Here are the calculated band gap and effective electron mass of 7 crystals of space group Fm-3m. Method: LDA (VWN), run in FLEUR. Geometries were taken from an earlier relaxation with r2SCAN.

| crystal | band gap (eV) | electron mass (mₑ) |
|---|---|---|
| Rb2NaRhF6 | 1.78 | 1.807 |
| NaTl2RhF6 | 1.57 | 0.868 |
| KLaTi2O6 | 1.70 | 0.554 |
| Li3Sb | 0.73 | 0.372 |
| Rb2AgBiCl6 | 1.56 | 0.356 |
| Rb2AgSbCl6 | 1.10 | 0.340 |
| Ba2MgTeO6 | 2.06 | 0.336 |

Sorted by band gap, the crystals show no clear pattern in effective electron mass. The band gap is largest for Ba2MgTeO6, with 2.06 eV, and smallest for Li3Sb, with 0.73 eV.